Crystals that contain gallium, calculated maximum zone-centre phonon frequency without LO shift, mean nearest-neighbour distance and lattice thermal conductivity at 300 K

The maximum zone-centre phonon frequency without LO shift, mean nearest-neighbour distance and lattice thermal conductivity at 300 K of 10 crystals that contain gallium in this table come from PBEsol calculations in the unnamed plane-wave code.

```
crystal       structure  max. phonon at Γ, no LO shift (cm⁻¹)  mean nearest-neighbour distance (Å)  lattice thermal conductivity at 300 K (W/(m K))
Ga2InP3            Imm2                                 374.2                                2.382                                             44.7
Ga4SbAs3           Amm2                                 256.6                                2.473                                             20.5
Al2GaInSb4        P-4m2                                 322.8                                2.683                                             14.9
AlGa2InSb4         Amm2                                 309.1                                2.672                                             12.9
GaIn2As3          I-4m2                                 240.5                                2.553                                             14.8
Ga7Sb2As4P          R3m                                 343.8                                2.456                                             16.8
GaInCdO4           Imma                                 626.5                                2.057                                             11.4
Ga2In4Sb3As3       P3m1                                 218.8                                2.632                                              7.6
Al5GaAs6           P3m1                                 382.8                                2.455                                             41.3
Ga2SbP            P-4m2                                 322.6                                2.459                                             23.2
```

Mean nearest-neighbour distance ranges from 2.057 Å for GaInCdO4 to 2.683 Å for Al2GaInSb4. The maximum zone-centre phonon frequency without LO shift and the mean nearest-neighbour distance tend to move in opposite directions: a higher maximum zone-centre phonon frequency without LO shift mostly comes with a smaller mean nearest-neighbour distance. The trend fails for Al2GaInSb4 against Ga4SbAs3. Maximum zone-centre phonon frequency without LO shift: 322.8 cm⁻¹ and 256.6 cm⁻¹. Mean nearest-neighbour distance: 2.683 Å and 2.473 Å. So Al2GaInSb4 has the higher maximum zone-centre phonon frequency without LO shift, yet its mean nearest-neighbour distance is larger.